### Ionisation energy, minimum direct gap and electron affinity of films that contain oxygen, calculated values

Using the unnamed code with r2SCAN+SOC, the ionisation energy, minimum direct gap and electron affinity were calculated for 7 films that contain oxygen, and the results are collected below. The geometries were not optimised in these runs but taken from relaxations performed with PBEsol.

<table>
<tr><th>crystal</th><th>crystal structure</th><th>film</th><th>ionisation energy (eV)</th><th>minimum direct gap (eV)</th><th>electron affinity (eV)</th></tr>
<tr><td>ZrHfO4(100)</td><td>I-4m2</td><td>8.0 Å</td><td>7.03</td><td>4.9</td><td>2.52</td></tr>
<tr><td>GeO2(0001)</td><td>P3_121</td><td>13.3 Å</td><td>8.75</td><td>4.1</td><td>4.81</td></tr>
<tr><td>InCuO2(11-20)</td><td>P3m1</td><td>3.4 Å</td><td>5.08</td><td>1.1</td><td>4.04</td></tr>
<tr><td>ThHfAg2P2O2(100)</td><td>–</td><td>8 Å, Hf at the surface</td><td>4.06</td><td>0.5</td><td>3.61</td></tr>
<tr><td>Mg3Zn2HgO6(100)</td><td>C2</td><td>14.7 Å</td><td>6.10</td><td>1.6</td><td>4.52</td></tr>
<tr><td>ThZrAg2P2O2(100)</td><td>–</td><td>8 Å, Zr at the surface</td><td>3.95</td><td>0.4</td><td>3.63</td></tr>
<tr><td>ThAgPO(100)</td><td>–</td><td>8 Å, Th at the surface</td><td>3.26</td><td>0.2</td><td>3.08</td></tr>
</table>

As a rule, though not without exception, the crystals with a larger minimum direct gap also show a higher ionisation energy. ZrHfO4(100) and GeO2(0001) run against this tendency. The minimum direct gap of ZrHfO4(100) is larger (4.9 eV against 4.1 eV), yet its ionisation energy is lower (7.03 eV against 8.75 eV). A mean minimum direct gap of 0.4 eV is found for the 3 entries that contain thorium, as against 2.9 eV for the others.